The table below lists the volume per atom and density of 16 crystals that contain tin, all of which I calculated with r2SCAN in VASP.

```
crystal       structure  volume per atom (Å³)  density (g/cm³)
Ni3Cu3Sn2            Pm                  13.2             9.51
YAgSn            P6_3mc                  23.8             7.34
SnSiO4             Imm2                  21.2             2.76
Si8Ge2SnC            C2                  19.5             3.55
SiSnP2             P3m1                  26.8             3.23
Sn2Pb3Te3Se2       I4mm                  31.9             7.28
ZnGe2SnN4            Cm                  13.5             5.93
Si7Sn3            I-4m2                  24.0             3.83
TiSn3Se8           R-3m                  26.3             5.44
SrAl2SnO6        P4/mmm                  10.2             5.79
SrSn2PbO6         Fm-3m                  13.5             7.71
SrMgZrSnO6          I-4                  12.7             5.46
Si3SnO8            C2/m                   8.8             5.22
Cu3Au3Sn5Bi        P3m1                  21.3            10.30
V12AlSn3           Pmmm                  14.7             7.00
Sn6SeS5            P2/m                  25.0             5.27
```

Of the crystals listed, Cu3Au3Sn5Bi has the highest density, 10.30 g/cm³, and SnSiO4 the lowest, 2.76 g/cm³. Between volume per atom and density there is no evident link in these data.

Density is the ratio of mean atomic mass to volume per atom. In units of u and Å³, this ratio times 1.6605 is the density in g/cm³. Compare YAgSn and Si7Sn3: similar volume per atom, 23.8 Å³ and 24.0 Å³, but distinctly different density, 7.34 g/cm³ and 3.83 g/cm³.